Calculated Fermi velocity and density of states near the Fermi level for crystals that contain ruthenium

The table lists Fermi velocity and density of states near the Fermi level for 13 crystals that contain ruthenium, calculated with r2SCAN+rVV10 in VASP. The structures used here were relaxed with PBE in advance. The mean atomic mass column comes from the formula alone.

```
crystal,structure,mean atomic mass (u),mean Fermi velocity (×10⁵ m/s),DOS within 0.2 eV of the Fermi level (states/eV per atom)
TiRu,CsCl type,74,7.398,0.221
YHfRu2,P4/mmm,117,7.295,0.388
ScHfRu2,P4/mmm,106,6.449,0.425
MgRuSb2,R3m,92,4.130,0.712
TiAlAgRu,F-43m,71,4.030,0.679
RuWN2,P4/mmm,78,3.976,0.737
MgRuP2,R3m,47,3.440,0.842
MgRuAs2,R3m,69,3.360,0.882
AlRu3,Immm,83,3.226,0.915
AgRu3,Immm,103,2.870,1.183
Co2NiRu,Pmm2,69,2.772,0.988
TaAlAgRu,F-43m,104,2.717,0.900
NbAlAgRu,F-43m,82,2.575,0.955
```

TiRu has the highest Fermi velocity (7.398 ×10⁵ m/s), NbAlAgRu the lowest Fermi velocity (2.575 ×10⁵ m/s). Where the density of states near the Fermi level is higher, the Fermi velocity is mostly lower. AgRu3 is an exception: its density of states near the Fermi level is higher than that of TaAlAgRu (1.183 states/eV per atom against 0.900 states/eV per atom), yet its Fermi velocity is higher (2.870 ×10⁵ m/s against 2.717 ×10⁵ m/s). Averaged over the 4 crystals that contain silver, the Fermi velocity is 3.048 ×10⁵ m/s. Over the others it is 4.672 ×10⁵ m/s. Calculations of this kind cannot tell whether each crystal can be made, and some of them exist only on paper.